Distance to the site's neighbours and change in volume per atom for a set of point defects in crystals that contain arsenic

Using the chgnet package with CHGNet 0.3.0, we calculated the distance to the site's neighbours and change in volume per atom of 15 point defects in crystals that contain arsenic. Here are the numbers.

| crystal | crystal structure | defect | mean distance to neighbours (Å) | change in volume (%) |
|---|---|---|---|---|
| Li5TiAs2N | P4/mmm | Sc-doped, cell of 36 atoms | 2.149 | 2.44 |
| SrPdAs | P6_3/mmc | Co-doped, cell of 24 atoms | 2.358 | −0.63 |
| GaInAsN | Pmm2 | 12.5% Si, −2% biaxial strain in the (100) plane | 2.428 | 0.33 |
| CaCo2As2 | I4/mmm | 10% Cu | 2.439 | 0.77 |
| Al3SbAsP | P3m1 | S-doped, cell of 24 atoms | 2.447 | −0.28 |
| Al2Ga2AsP3 | Cm | Ge-doped, cell of 32 atoms | 2.471 | 0.29 |
| B2SbAs | R3m | Ge-doped, cell of 32 atoms | 2.511 | 3.64 |
| Ga2In3As2P3 | Cm | S-doped, cell of 30 atoms | 2.603 | 0.49 |
| Nb2AsP | Imm2 | 20% Si | 2.613 | 0.68 |
| GaIn2As2P | P3m1 | Cd-doped, cell of 24 atoms | 2.657 | 0.08 |
| GaIn3As4 | R3m | Cd-doped, cell of 32 atoms | 2.671 | −0.08 |
| In5SbAs4 | I-4m2 | 10% Sn | 2.692 | 0.48 |
| GaInSbAs | P3m1 | 11.1% Sn | 2.732 | 0.46 |
| Ga2AsN | R3m | 14.3% Te | 2.733 | 1.76 |
| Al5Sb2As2P | Cm | Te-doped, cell of 30 atoms | 2.763 | 0.19 |

Looking at the distance to the site's neighbours, Te-doped Al5Sb2As2P comes out on top with 2.763 Å, and Sc-doped Li5TiAs2N comes last with 2.149 Å. The distance to the site's neighbours does not follow the change in volume per atom in any obvious way here.